Results for films that contain sulfur: density of states near the Fermi level and maximum atomic spin moment

Using SIESTA 5.4.2 at the LDA level, we calculated the density of states near the Fermi level and maximum atomic spin moment of 6 films that contain sulfur. The table summarizes the results. Before the calculations, each crystal structure was relaxed with PBEsol.

| crystal | crystal structure | film | DOS within 0.2 eV of the Fermi level (states/eV per atom) | max. spin moment of an atom (μB) |
|---|---|---|---|---|
| V4GaS8(001) | F-43m | 9.6 Å | 0.73 | 0.6 |
| GaMo4S8(001) | F-43m | 9.7 Å | 0.46 | 0.0 |
| Fe3Te4S2(010) | – | 9 Å, S at the surface | 0.69 | 0.0 |
| Fe3Se2S(10-10) | – | 10 Å, S at the surface | 1.27 | 2.4 |
| Sr2CoCu2S2O2(100) | I4/mmm | 7.6 Å | 0.44 | 2.2 |
| ZnCoSO(11-20) | P3m1 | 5.2 Å | 0.62 | 2.5 |

The density of states near the Fermi level varies without a discernible dependence on the maximum atomic spin moment.